Calculated values of the band gaps are given below for 10 crystals of three elements. They were obtained with GLLB-SC, using GPAW. All calculations were performed on structures that had been relaxed with r2SCAN beforehand. Unlike the other quantities, the mean atomic mass follows from the formula and is not a calculated result.

```
crystal	structure	band gap (eV)	mean atomic mass (u)
TiTl2F6	P-3m1	5.480	63.4
KTaO3	Cmmm	4.518	53.6
K6ZnSe4	P6_3mc	4.364	56.0
MgGeP2	I-42d	2.522	39.7
ZrGe5N8	R-3m	1.840	40.5
TlGeI3	R3m	1.568	131.5
Ca3SiSe	Imma	1.512	45.5
AlIn2N3	Imm2	1.428	49.8
CaMg2Bi2	P-3m1	1.423	101.3
Si3Ge2C	Cmc2_1	1.411	40.3
```

The values of the mean atomic mass are scattered without apparent order when they are set against the band gap.